Using VASP at the rSCAN level, I obtained the maximum atomic spin moment and gap between filled and empty levels of 10 point defects in crystals that contain magnesium, as listed below. All structures were first relaxed with r2SCAN, and I used them as they were.

| crystal | crystal structure | defect | max. spin moment of an atom (μB) | gap between filled and empty levels (eV) |
|---|---|---|---|---|
| MgSe2 | Pa-3 | I-doped, cell of 24 atoms | 0.40 | 0.80 |
| Mg2Zr3O8 | P6_3mc | Mg-on-Zr antisite, cell of 26 atoms | 0.67 | 1.17 |
| MgMoO4 | P2/c | 12.5% P | 0.76 | 0.17 |
| MgCr2O4 | I4_1/amd | H interstitial, cell of 29 atoms | 3.48 | 0.46 |
| MgGeO3 | R-3 | Mn-doped, cell of 40 atoms | 4.50 | 2.30 |
| MgO2 | Pa-3 | B-doped, cell of 48 atoms | 0.14 | 0.00 |
| Mg2SiGeN4 | Pc | 12.5% S | 0.13 | 0.00 |
| MgTe | wurtzite | Mg vacancy, cell of 35 atoms | 0.22 | 0.00 |
| MgScGaO4 | Imma | Ga vacancy, cell of 27 atoms | 0.43 | 0.00 |
| MgSiN2 | I-42d | Si-on-N antisite, cell of 32 atoms | 0.24 | 0.38 |

In most cases, the crystal with the larger gap between filled and empty levels also has the larger maximum atomic spin moment. Not every pair follows this. For I-doped MgSe2 the gap between filled and empty levels is 0.80 eV and for MgMoO4 with 12.5% P it is 0.17 eV, so I-doped MgSe2 has the larger gap between filled and empty levels, yet the maximum atomic spin moment of I-doped MgSe2, 0.40 μB, is smaller than that of MgMoO4 with 12.5% P, 0.76 μB.